Here are 8 crystals of space group R-3m, each with its phonon-limited resistivity at 300 K, density and basal-plane Drude plasma energy as calculated with r2SCAN in the unnamed plane-wave code.

| crystal | resistivity from phonons at 300 K (μΩ cm) | density (g/cm³) | basal-plane Drude plasma energy (eV) |
|---|---|---|---|
| IrRu | 6.64 | 17.6 | 10.212 |
| ScHfN2 | 10.87 | 9.1 | 6.752 |
| YHfN2 | 12.26 | 9.5 | 6.201 |
| HfTiC2 | 13.92 | 9.2 | 3.697 |
| Hf2GaC | 17.70 | 11.3 | 5.255 |
| LaHfN2 | 21.57 | 10.0 | 5.622 |
| ZrNbC2 | 23.00 | 7.2 | 5.594 |
| Y2C | 59.81 | 4.5 | 2.632 |

By phonon-limited resistivity at 300 K, Y2C comes out on top with 59.81 μΩ cm and IrRu at the bottom with 6.64 μΩ cm. Ordering the crystals by rising phonon-limited resistivity at 300 K puts them roughly in order of falling basal-plane Drude plasma energy.

The tendency does not hold for LaHfN2 and HfTiC2. With 21.57 μΩ cm, LaHfN2 has a higher phonon-limited resistivity at 300 K than HfTiC2 (13.92 μΩ cm), while its basal-plane Drude plasma energy, 5.622 eV, is higher than that of HfTiC2 (3.697 eV). Going down the group, the phonon-limited resistivity at 300 K rises at each step: ScHfN2 10.87 μΩ cm, YHfN2 12.26 μΩ cm, LaHfN2 21.57 μΩ cm. The 4 crystals that contain carbon have a mean phonon-limited resistivity at 300 K of 28.61 μΩ cm, the rest one of 12.83 μΩ cm.